We ran PBE+U calculations in VASP 6.6.1 for 10 crystals that contain oxygen, and the table gives their band gap on the k-point mesh and maximum atomic spin moment. Gaps under 0.1 eV are given as zero.

```json
[
  {"crystal": "Mn5Cu2Si4O14 (P-1)", "gap on the k-point mesh (eV)": 1.49, "max. spin moment of an atom (μB)": 4.61},
  {"crystal": "MnAg6O4 (P4_2/nmc)", "gap on the k-point mesh (eV)": 0.00, "max. spin moment of an atom (μB)": 4.50},
  {"crystal": "Nb2CrFeO8 (Imm2)", "gap on the k-point mesh (eV)": 1.77, "max. spin moment of an atom (μB)": 4.30},
  {"crystal": "MnSbO2F2 (C2/c)", "gap on the k-point mesh (eV)": 0.62, "max. spin moment of an atom (μB)": 3.89},
  {"crystal": "YCr4Bi3O14 (R-3m)", "gap on the k-point mesh (eV)": 0.00, "max. spin moment of an atom (μB)": 2.63},
  {"crystal": "Ba5V4NiO15 (Cmmm)", "gap on the k-point mesh (eV)": 0.00, "max. spin moment of an atom (μB)": 1.80},
  {"crystal": "Ca3NiIrO7 (I4mm)", "gap on the k-point mesh (eV)": 0.00, "max. spin moment of an atom (μB)": 1.40},
  {"crystal": "VTl5O5 (C2/m)", "gap on the k-point mesh (eV)": 1.17, "max. spin moment of an atom (μB)": 0.00},
  {"crystal": "VAg2O3F (C2/c)", "gap on the k-point mesh (eV)": 1.62, "max. spin moment of an atom (μB)": 0.00},
  {"crystal": "K2V2O5F2 (C2/c)", "gap on the k-point mesh (eV)": 3.13, "max. spin moment of an atom (μB)": 0.00}
]
```

Sorting the crystals by band gap on the k-point mesh leaves the maximum atomic spin moments without a clear trend.